This table collects calculated Fermi velocity and density for 6 crystals of space group P4/nmm, obtained with LDA as implemented in VASP.

| crystal | mean Fermi velocity (×10⁵ m/s) | density (g/cm³) |
|---|---|---|
| ZrS | 5.226 | 6.0 |
| AlAg | 8.858 | 7.1 |
| TiRh | 2.617 | 8.8 |
| ZrAg | 5.147 | 8.8 |
| PtW | 5.847 | 20.8 |
| IrW | 5.236 | 21.1 |

The density and the Fermi velocity show no clear relation in this table. Among these crystals, the highest density belongs to IrW, at 21.1 g/cm³, and the lowest to ZrS, at 6.0 g/cm³.